Collected here are the distance to the site's neighbours and change in volume per atom of 9 point defects in crystals that contain silicon. None of the values is taken from experiment, since each was obtained in a PET-OMat-S+D3(BJ) calculation with UPET.

| crystal | crystal structure | defect | mean distance to neighbours (Å) | change in volume (%) |
|---|---|---|---|---|
| CaSiO3 | cubic perovskite | S-doped, cell of 40 atoms | 2.097 | 4.5 |
| Si3N4 | P31c | Pt-doped, cell of 28 atoms | 1.991 | 2.8 |
| Cd2Si2As3P | C2 | Se-doped, cell of 32 atoms | 2.591 | 1.3 |
| SiSn6O8 | F-43m | Pb-doped, cell of 30 atoms | 2.247 | 1.0 |
| SiGeO4 | Cm | 25% B | 1.472 | -5.4 |
| Si5SnC6 | Cm | P-doped, cell of 24 atoms | 2.204 | 4.7 |
| SiGeN2O | P2_1 | 25% S | 2.323 | 14.0 |
| ZnSiN2 | R3m | Li-doped, +0.8% biaxial strain in the (0001) plane, cell of 28 atoms | 1.953 | -0.3 |
| SiH | P-3m1 | Sb-doped, cell of 36 atoms | 1.713 | 0.9 |

On the whole, the distance to the site's neighbours is larger where the change in volume per atom is larger, even if not every pair of crystals follows this pattern. One pair that departs from this trend is P-doped Si5SnC6 and Se-doped Cd2Si2As3P. Although the change in volume per atom of P-doped Si5SnC6 is larger (4.7 % compared with 1.3 %), its distance to the site's neighbours of 2.204 Å is smaller than the 2.591 Å found for Se-doped Cd2Si2As3P. The change in volume per atom spans a range from -5.4 % for SiGeO4 with 25% B up to 14.0 % for SiGeN2O with 25% S.